**Crystals of space group Ccce that contain tin: volume per atom and lattice parameter b**

The table lists the volume per atom and lattice parameter b of 7 crystals of space group Ccce that contain tin, calculated with MACE-MPA-0 in MACE.

| crystal | volume per atom (Å³) | b (Å) |
|---|---|---|
| Ag4Sn | 21.17 | 14.598 |
| NiSn4 | 23.30 | 11.791 |
| IrSn4 | 23.61 | 11.514 |
| PtSn4 | 24.52 | 11.734 |
| PdSn4 | 24.62 | 11.745 |
| CuSn4 | 24.65 | 12.026 |
| AuSn4 | 26.20 | 12.079 |

AuSn4 has the largest volume per atom in the table, 26.20 Å³, and Ag4Sn has the smallest volume per atom, 21.17 Å³. Sorting the rows by volume per atom leaves the lattice parameter b without any recognisable pattern. Replacing one element down its group does not move the volume per atom consistently: NiSn4 23.30 Å³, PdSn4 24.62 Å³, PtSn4 24.52 Å³.